Minimum optical phonon frequency, Debye temperature, longitudinal speed of sound and Young's modulus in a set of crystals of three elements

This entry holds the minimum optical phonon frequency, Debye temperature, longitudinal speed of sound and Young's modulus of 7 crystals of three elements, as calculated with PET-MAD-S 1.6 in UPET 0.3.1.

```
crystal	min. optical phonon at Γ (cm⁻¹)	elastic Debye temperature (K)	longitudinal speed of sound (km/s)	Young's modulus (GPa)
Nb2MoN3 (Cmcm)	165.76	656.3	7.4	401.1
TiAlRu2 (Heusler)	205.84	473.6	6.2	250.0
Sc3AgN (Pm-3m)	135.90	476.0	6.5	173.0
KBeN (Cmce)	84.34	603.9	7.0	115.7
Cd5PbTe6 (C2/m)	19.15	186.9	3.2	56.7
BaRh2Sb2 (I4/mmm)	73.56	186.7	3.2	55.2
YCdPd (half-Heusler)	111.91	142.4	3.4	29.7
```

On the whole, the Young's modulus rises with the Debye temperature: where the Debye temperature is higher, the Young's modulus is mostly higher too. For KBeN and TiAlRu2 the order is different: KBeN has the higher Debye temperature (603.9 K versus 473.6 K), while its Young's modulus (115.7 GPa) is lower than that of TiAlRu2 (250.0 GPa). Nb2MoN3 has the highest Young's modulus here, at 401.1 GPa, and YCdPd the lowest, at 29.7 GPa.